We calculate the volume per atom and band gap of 10 crystals that contain barium. We use PBE and run the calculations in CP2K 2026.2. The table below shows the results.

```
crystal	structure	volume per atom (Å³)	band gap (eV)
BaSr3Pb4	Cm	39.4	0.000
BaNaZrBiO6	F-43m	15.1	0.902
Ba3TaSn2O9	P4/mmm	15.3	0.000
Ba6NaSc	P-6m2	52.9	0.000
Ba7SrZn4S12	Pm	27.4	2.180
BaSrTiPbO6	F-43m	14.5	1.243
Ba2ZnWO6	Fm-3m	13.9	3.081
BaCaZrHfO6	Pmmm	14.4	3.402
Ba4Zr3TaO12	Im-3m	15.0	0.000
BaPtSb3	I4mm	29.4	0.000
```

The volume per atom ranges from 13.9 Å³ for Ba2ZnWO6 to 52.9 Å³ for Ba6NaSc. The volume per atom and the band gap tend to move in opposite directions. A larger volume per atom usually goes with a smaller band gap. An exception is Ba7SrZn4S12 against Ba4Zr3TaO12: Ba7SrZn4S12 has the larger volume per atom of the two (27.4 Å³ against 15.0 Å³), yet its band gap of 2.180 eV is larger than that of Ba4Zr3TaO12 (0.000 eV). The volume per atom of BaSrTiPbO6 is 14.5 Å³. The volume per atom of BaCaZrHfO6 is 14.4 Å³, nearly the same. Yet the band gap is 1.243 eV for BaSrTiPbO6 and 3.402 eV for BaCaZrHfO6. The mean volume per atom is 14.7 Å³ for the 6 crystals that contain oxygen and 37.3 Å³ for all others.

Expect PBE to give volumes slightly above measured ones, and densities slightly too low. These results say nothing about whether each crystal can be made. Some of the crystals exist only on paper.